Results for crystals of space group R3m: elastic constant C44, bulk modulus, transverse speed of sound and lattice parameter a

For 9 crystals of space group R3m, elastic constant C44, bulk modulus, transverse speed of sound and lattice parameter a were calculated with PET-MAD-S 1.6+D3(BJ) in UPET. The table sums up what came out.

| crystal | C44 (GPa) | bulk modulus (GPa) | transverse speed of sound (km/s) | a (Å) |
|---|---|---|---|---|
| ZnCdAsI | 6.4 | 32.1 | 1.5 | 4.42 |
| ZnCd4Te3Se2 | 12.3 | 44.7 | 1.6 | 4.42 |
| In5As3P2 | 22.6 | 61.4 | 2.2 | 4.24 |
| AlIn4As5 | 23.5 | 60.7 | 2.2 | 4.23 |
| Cd3Hg2Se2S3 | 11.6 | 55.8 | 1.5 | 4.22 |
| AlGa3In3As7 | 29.3 | 61.7 | 2.5 | 4.12 |
| Al3GaBiAs3 | 31.4 | 61.5 | 2.6 | 4.10 |
| AlGa3TlAs5 | 30.1 | 62.3 | 2.5 | 4.06 |
| ZnGeN2 | 79.1 | 165.4 | 3.8 | 3.17 |

In most cases a higher elastic constant C44 goes along with a higher transverse speed of sound. The 3 crystals that contain cadmium have a mean elastic constant C44 of 10.1 GPa, against 36.0 GPa for the rest.